Here we report the density, volume per atom, formation energy and band gap for 9 crystals of space group P-4m2, all calculated with rSCAN using VASP.

```
crystal     density (g/cm³)  volume per atom (Å³)  formation energy (eV/atom)  band gap (eV)
NiPdPt2Si2             11.5                  14.7                       -0.64          0.000
SiGe2Pb                 6.0                  26.2                        0.22          0.000
SiGe2Sn                 4.9                  24.9                        0.08          0.252
InBP2                   4.4                  17.8                       -0.02          0.468
GaBP2                   3.8                  15.6                       -0.27          0.684
AlBP2                   2.6                  15.8                       -0.35          0.946
Zn3HgS4                 5.2                  21.0                       -0.78          1.560
ScInN2                  5.2                  15.0                       -0.99          1.637
AlBN2                   3.4                   8.0                       -1.19          3.638
```

The band gap declines at each step of the series AlBP2 0.946 eV, GaBP2 0.684 eV, InBP2 0.468 eV, in which one element descends its group. Crystals with a higher formation energy mostly have a smaller band gap. InBP2 and NiPdPt2Si2 run against this tendency: InBP2 has the higher formation energy (-0.02 eV/atom against -0.64 eV/atom), yet its band gap is larger (0.468 eV against 0.000 eV). For the 3 crystals that contain silicon, the band gap averages 0.084 eV, compared with 1.489 eV for the rest.